**Crystals of three elements: elastic constant C13, elastic constant C12 and minimum direct gap**

The table lists the elastic constant C13, elastic constant C12 and minimum direct gap of 13 crystals of three elements, calculated with WC in SIESTA 5.4.2.

```
crystal	structure	C13 (GPa)	C12 (GPa)	minimum direct gap (eV)
Ga2AsP	P3m1	33.27	47.6	0.86
LaH2F	P6/mmm	7.94	28.3	2.28
GaCuSe2	I-42d	55.47	55.6	0.15
Y2GaN3	I4/mmm	106.24	60.5	0.68
LiBeAs	P4/nmm	26.06	5.4	1.43
RbYS2	R-3m	25.32	24.9	2.81
TiPb2O4	I4/mmm	96.84	90.4	1.43
ScGaO3	R-3c	98.55	161.3	2.97
GaCuTe2	I-42d	45.11	43.8	0.30
NaYS2	R-3m	23.93	28.6	2.95
Li2HfF6	P-31m	44.20	29.9	7.68
BaAg2Se2	I4/mmm	41.82	34.0	0.79
BaLi2Se2	I4/mmm	24.52	11.7	1.61
```

Crystals with a higher elastic constant C13 mostly have a higher elastic constant C12 as well. The tendency does not hold for LiBeAs and LaH2F. Although LiBeAs has a higher elastic constant C13 (26.06 GPa against 7.94 GPa), its elastic constant C12 of 5.4 GPa is lower than the 28.3 GPa of LaH2F.